Calculated Drude plasma energy, shear modulus, bulk modulus and basal-plane product of resistivity and mean free path of crystals of space group P-62m

I calculated the Drude plasma energy, shear modulus, bulk modulus and basal-plane product of resistivity and mean free path of 11 crystals of space group P-62m with PBEsol in the unnamed code and list the results in the table below.

```
crystal  Drude plasma energy (eV)  shear modulus (GPa)  bulk modulus (GPa)  basal-plane product of resistivity and mean free path (×10⁻¹⁶ Ω m²)
TaW2N3                      6.382               201.60                 391                                                                  7.8
TaMo2N3                     5.481               193.86                 370                                                                  8.5
Ta2VN3                      2.939               186.79                 327                                                                 25.7
Ta2WN3                      4.464               143.34                 338                                                                 14.9
Ta2MoN3                     4.426               142.96                 333                                                                 13.5
Rh5Mo                       5.295               138.07                 302                                                                 10.1
NiRu2                       4.700               137.64                 307                                                                  8.5
Ta2RuN3                     4.038                99.86                 335                                                                 19.5
Pt5Mo                       3.960                76.82                 297                                                                  8.0
Pd5Mo                       3.107                65.36                 230                                                                 12.5
ScTi5                       2.917                48.65                 104                                                                 16.0
```

- The bulk modulus ranges from 104 GPa for ScTi5 to 391 GPa for TaW2N3.
- Crystals with a higher bulk modulus tend to have a higher shear modulus as well.
- An exception: Ta2RuN3 has a higher bulk modulus than Ta2VN3 (335 GPa against 327 GPa), yet its shear modulus of 99.86 GPa is lower than the 186.79 GPa of Ta2VN3.
- The 6 crystals that contain tantalum have a mean bulk modulus of 349 GPa, against 248 GPa for the rest.
- I find a similar bulk modulus for Rh5Mo and Pt5Mo, 302 GPa against 297 GPa, while the shear modulus separates them clearly, 138.07 GPa against 76.82 GPa.